For 10 crystals that contain carbon, density and mean nearest-neighbour distance were calculated with r2SCAN in VASP and are tabulated below.

| crystal | structure | density (g/cm³) | mean nearest-neighbour distance (Å) |
|---|---|---|---|
| HfTiC2 | Cm | 9.14 | 2.209 |
| In2H2C | I-4m2 | 4.40 | 2.035 |
| Ta2CS | P6_3/mmc | 12.29 | 2.304 |
| BeAl2C2 | P-3m1 | 2.93 | 2.021 |
| LiMoC2 | R-3m | 4.99 | 2.151 |
| Ti5NbC3N3 | Cm | 5.65 | 2.117 |
| Zr2Si3Sn2C3 | P3m1 | 5.42 | 2.139 |
| WMo2C3 | P-6m2 | 10.95 | 2.198 |
| ZrVC2 | R-3m | 6.33 | 2.182 |
| WMoC2 | R-3m | 12.10 | 2.179 |

Ta2CS shows the highest density here (12.29 g/cm³), while BeAl2C2 shows the lowest (2.93 g/cm³). Broadly, a crystal with a higher density also has a larger mean nearest-neighbour distance. One case against the tendency is Ti5NbC3N3 versus LiMoC2: density 5.65 g/cm³ against 4.99 g/cm³, but mean nearest-neighbour distance 2.117 Å against 2.151 Å, so the mean nearest-neighbour distance of Ti5NbC3N3 is smaller.